**A table of band gaps for crystals of space group Cm that contain nitrogen**

For 12 crystals of space group Cm that contain nitrogen, the band gaps were computed with PBE. The program used was Quantum ESPRESSO 7.5. The table summarises the results. Unlike the other columns, the mean atomic mass does not come from the calculations but from the formula of each crystal.

```
crystal	mean atomic mass (u)	band gap (eV)
GaAl3N4	25.8	3.4
ScAl3Ga2N6	29.1	3.1
YAl4GaN6	29.2	2.8
Sc3Al3In2N8	34.8	1.9
ScInN2	46.9	1.5
Sc4AlInN6	33.8	0.8
B8PN7	13.5	0.8
YSc3Al2N6	30.1	0.6
Al3Ga2As3N2	47.3	0.0
WMoN2	77.0	0.0
ZrNb2WN4	64.6	0.0
ZrTa2CN2	82.2	0.0
```

Although ScInN2 and Al3Ga2As3N2 have almost equal mean atomic mass, 46.9 u and 47.3 u, their values of band gap are clearly different, 1.5 eV and 0.0 eV. There is a general tendency for the band gap to be smaller where the mean atomic mass is higher.

The trend does not hold for YAl4GaN6 and B8PN7. Although the mean atomic mass of YAl4GaN6 is higher (29.2 u compared with 13.5 u), its band gap of 2.8 eV is larger than the 0.8 eV of B8PN7. It is useful to divide the table into two groups. For the 4 crystals that contain gallium, the mean band gap is 2.3 eV. For the other crystals it is 0.7 eV.